The table lists the band gap, elastic constant C33 and elastic constant C44 of 11 crystals of space group P4/mmm that contain chlorine. All values were calculated with PBE in VASP. Band gaps calculated with PBE are usually smaller than measured ones.

| crystal | band gap (eV) | C33 (GPa) | C44 (GPa) |
|---|---|---|---|
| CsBaBr2Cl | 4.130 | 40.9 | 3 |
| CsRbCl2 | 4.885 | 35.8 | 4 |
| Cs2BrCl | 4.469 | 29.7 | 5 |
| Cs2GePbCl6 | 1.397 | 50.4 | 7 |
| LiAgBrCl | 1.071 | 55.6 | 11 |
| LiAgCl2 | 1.355 | 51.8 | 11 |
| Na2ClF | 5.127 | 63.0 | 15 |
| Ca6BiPCl6 | 1.696 | 78.7 | 17 |
| Sc2PCl3 | 0.000 | 185.0 | 18 |
| Sc2PBrCl2 | 0.000 | 174.3 | 18 |
| Mg2CdAsCl3 | 0.000 | 104.2 | 26 |

Of all entries, Mg2CdAsCl3 shows the highest elastic constant C44 (26 GPa). The lowest elastic constant C44 belongs to CsBaBr2Cl (3 GPa). Crystals with a higher elastic constant C44 mostly have a higher elastic constant C33 as well. The tendency has exceptions. Cs2BrCl has a higher elastic constant C44 than CsBaBr2Cl, at 5 GPa against 3 GPa. Yet its elastic constant C33 is lower, at 29.7 GPa against 40.9 GPa. Split the table into the 4 crystals that contain caesium and the rest. The mean elastic constant C44 is 5 GPa for the first group and 17 GPa for the second.